Here we look at 7 crystals of space group R-3m. The table shows their volume per atom and elastic constant C13. We calculated these values with PBE, using CP2K.

\begin{tabular}{lrr}
\hline
crystal & volume per atom (Å³) & C13 (GPa) \\
\hline
YInN2 & 14.0 & 80 \\
LiYS2 & 20.5 & 21 \\
Al2AsP & 17.5 & 60 \\
Sb & 32.3 & 19 \\
HgPbS2 & 24.3 & 46 \\
ScTaC2 & 11.7 & 122 \\
HgPbSe2 & 27.2 & 39 \\
\hline
\end{tabular}

Let us start with the volume per atom. Sb has the largest volume per atom in the table, at 32.3 Å³. ScTaC2 has the smallest, at 11.7 Å³. There is a tendency in the table. Crystals with a higher elastic constant C13 generally show a smaller volume per atom. It holds for most crystals, but not necessarily for all. Here is one exception. The elastic constant C13 of HgPbS2 is 46 GPa, and that of LiYS2 is 21 GPa. So HgPbS2 has the higher elastic constant C13. But the volume per atom of HgPbS2 is larger: 24.3 Å³, compared with 20.5 Å³ for LiYS2.